Using MACE-MPA-0 as implemented in MACE, we computed the Young's modulus and transverse speed of sound of 11 crystals of space group Pm, and the table shows them side by side.

| crystal | Young's modulus (GPa) | transverse speed of sound (km/s) |
|---|---|---|
| Zn3HgTe2Se2 | 50.8 | 1.80 |
| ZrPt7Si8 | 139.1 | 2.14 |
| Mg8Te3Se2S3 | 44.9 | 2.35 |
| CoNi2IrGe4 | 155.4 | 2.48 |
| Ni2Pt2Si3Ge | 172.8 | 2.61 |
| Co10Ag3Pd | 182.9 | 2.74 |
| TaNbV2O10 | 127.5 | 3.22 |
| NaLiSc2Hf4O12 | 224.3 | 3.54 |
| Ti3CoSi4 | 184.3 | 3.90 |
| TiSi2GeO8 | 381.5 | 5.79 |
| AlGaB4N6 | 380.1 | 6.04 |

Sorting the table by transverse speed of sound reveals a broad trend: crystals with a higher transverse speed of sound mostly have a higher Young's modulus too. One pair that goes against it is TaNbV2O10 and CoNi2IrGe4. Although TaNbV2O10 has the higher transverse speed of sound, 3.22 km/s compared with 2.48 km/s, its Young's modulus of 127.5 GPa is lower than the 155.4 GPa of CoNi2IrGe4. No other crystal in the table reaches the Young's modulus of TiSi2GeO8, 381.5 GPa, and none falls below that of Mg8Te3Se2S3, 44.9 GPa.